Formation energy and mean nearest-neighbour distance calculated for crystals of space group I-4m2

Calculations with r2SCAN+rVV10 in VASP 6.6.1 give the formation energy and mean nearest-neighbour distance of the 15 crystals of space group I-4m2 listed in the table below.

| crystal | formation energy (eV/atom) | mean nearest-neighbour distance (Å) |
|---|---|---|
| AlCuAg2 | −0.023 | 2.741 |
| GeBi2Te4 | −0.064 | 3.026 |
| BaMgSi3 | −0.192 | 2.803 |
| Hg5TeSe4 | −0.197 | 2.689 |
| GeSb2S4 | −0.220 | 2.689 |
| BaMgAl3 | −0.232 | 2.899 |
| GeBi2S4 | −0.317 | 2.733 |
| BaMgGa3 | −0.463 | 2.831 |
| TaCoNiSi2 | −0.471 | 2.327 |
| BaMgIn3 | −0.503 | 3.059 |
| Cd5TeSe4 | −0.664 | 2.671 |
| Ge2CO2 | −0.797 | 1.843 |
| ZrGeO4 | −2.731 | 1.927 |
| ZrTiO4 | −3.557 | 1.983 |
| ZrHfO4 | −3.858 | 2.059 |

Of all the crystals in the table, BaMgIn3 has the largest mean nearest-neighbour distance, 3.059 Å, and Ge2CO2 the smallest, 1.843 Å. As a broad tendency, the crystals with the higher formation energy are also those with the larger mean nearest-neighbour distance, but the tendency admits exceptions. Hg5TeSe4 is an exception: its formation energy is higher than that of BaMgIn3 (−0.197 eV/atom against −0.503 eV/atom), yet its mean nearest-neighbour distance is smaller, 2.689 Å against 3.059 Å. Along the series BaMgAl3 2.899 Å, BaMgGa3 2.831 Å, BaMgIn3 3.059 Å, in which a single element moves down its group, the mean nearest-neighbour distance does not change monotonically.